# Overview of formation energies in crystals of space group P-6m2

For this table we calculated the formation energies of 16 crystals of space group P-6m2, using PBE as implemented in Quantum ESPRESSO. Keep in mind that the mean atomic mass comes from the chemical formula, not from the calculations.

```
crystal     mean atomic mass (u)  formation energy (eV/atom)
HfMo2N3                       69                       -0.68
MnAl9CdMo                     42                       -0.04
Ca2AgAuP2                     74                       -0.83
YSc2BiO6                      48                       -2.91
MgNi4Si                       48                       -0.24
BaSrZr2S6                     60                       -1.72
Li2Zn2AgAu                    75                       -0.29
Pt8SiGe3                     151                       -0.28
Co3Cu5Ru2                     70                        0.11
Sr2Cd5Pd5                    106                       -0.42
Sr2Cd5Ni5                     86                       -0.06
W2MoN3                        84                       -0.18
Al6SiGe                       33                        0.12
TaV2MoP4                      63                       -0.82
Al6NiPt                       52                       -0.37
ScHfN2F                       54                       -1.62
```

In this table, formation energy and mean atomic mass do not appear to be related in any clear way. At the upper end of the formation energy range is Al6SiGe, with 0.12 eV/atom. At the lower end is YSc2BiO6, with -2.91 eV/atom.